Point defects in crystals that contain oxygen, calculated maximum gap near the Fermi level and maximum atomic spin moment

The table lists maximum gap near the Fermi level and maximum atomic spin moment for 8 point defects in crystals that contain oxygen, calculated with HSE06 in the unnamed code. Before the calculations, each structure was relaxed with r2SCAN.

```
crystal     crystal structure                                      defect  max. gap near the Fermi level (eV)  max. spin moment of an atom (μB)
YTaO4                    C2/c                  Ca-doped, cell of 24 atoms                               5.161                               0.3
MgAl2O4                spinel                  Ge-doped, cell of 56 atoms                               4.247                               0.3
ThSiO4               I4_1/amd                Th vacancy, cell of 35 atoms                               4.401                               0.4
ScHfTaO6               P4_2nm                Sc vacancy, cell of 35 atoms                               2.687                               0.5
AlGa3O6                    R3  Ga vacancy (site 3 of 3), cell of 39 atoms                               3.261                               0.7
ThHf2O6                 P-31m                                     16.7% N                               2.674                               0.7
Al2Ga2SnO8               C2/m                Al vacancy, cell of 38 atoms                               2.379                               0.7
Ni2SiO4                spinel                  Cr-doped, cell of 28 atoms                               2.820                               1.8
```

Of the crystals listed, Ca-doped YTaO4 has the largest maximum gap near the Fermi level (5.161 eV) and the Al vacancy in Al2Ga2SnO8 the smallest maximum gap near the Fermi level (2.379 eV). In most cases, the maximum gap near the Fermi level decreases as the maximum atomic spin moment increases. The trend does not hold for the Ga vacancy in AlGa3O6 and the Sc vacancy in ScHfTaO6. With 0.7 μB against 0.5 μB, the maximum atomic spin moment of the Ga vacancy in AlGa3O6 is larger, while its maximum gap near the Fermi level, 3.261 eV against 2.687 eV, is larger.